The following table contains calculated values: the work function and density of states near the Fermi level of 10 films with (100) faces, obtained with PBE in Quantum ESPRESSO.

```
crystal,crystal structure,film,work function (eV),DOS within 0.2 eV of the Fermi level (states/eV per atom)
Hf4InAg(100),C2/m,5.8 Å,3.83,2.47
CoGe(100),C2/m,11.6 Å,4.47,0.74
BaAgRhAs2(100),I-4m2,8.9 Å,3.86,0.49
CaMn2Pb2(100),I4/mmm,6.8 Å,3.46,1.12
ZrHf3N4(100),Imm2,6.3 Å,3.91,0.60
TiSiGe(100),Fdd2,3.7 Å,3.97,0.66
HfSi2(100),Fddd,5.1 Å,3.66,0.44
Ti5C2N3(100),C2/m,13.1 Å,4.17,0.46
Nb2W5Mo3(100),–,"8 Å, Nb at the surface",3.93,1.13
SiSn(100),Pmma,"8.6 Å, H-capped",4.09,0.04
```

Sorting the crystals by work function gives no recognizable order in the density of states near the Fermi level. Although the work function is almost equal for Hf4InAg(100) (3.83 eV) and BaAgRhAs2(100) (3.86 eV), the density of states near the Fermi level differs markedly, at 2.47 states/eV per atom against 0.49 states/eV per atom.